The band gaps of crystals that contain sulfur

The values in the table were not taken from experiment but calculated with LDA (VWN) in FLEUR MaX-R8.1: they gave the band gaps of 13 crystals that contain sulfur. The calculations started from structures that had been relaxed with r2SCAN. We obtained the mean atomic mass from the formula of each crystal, not from the calculations.

```
crystal        structure  mean atomic mass (u)  band gap (eV)
Pb5Se4S             Immm                   138           0.27
Hf2SeS              Imm2                   117           0.00
Cd2HgS3             P3m1                    87           0.16
In2SeS            P4/mmm                    85           0.00
Cd2SeS              R-3m                    84           0.00
SnS            rock salt                    75           0.00
NaBiS2          I4_1/amd                    74           0.78
Zn2Cd2SeS3          P3m1                    66           0.92
Zn4Se3S            P-43m                    66           1.20
NbS            NiAs type                    62           0.00
Al2CuAuS4            I-4                    55           1.14
AlCuS2          P6_3/mmc                    39           1.26
Li2S        antifluorite                    15           3.17
```

On the whole, the band gap was smaller where the mean atomic mass was higher. Comparing Pb5Se4S with Cd2SeS gave a counterexample. The mean atomic mass of Pb5Se4S, 138 u, was higher than that of Cd2SeS, 84 u, whereas its band gap, 0.27 eV, was larger than the 0.00 eV found for Cd2SeS. With LDA (VWN), calculated band gaps tend to come out smaller than the measured values.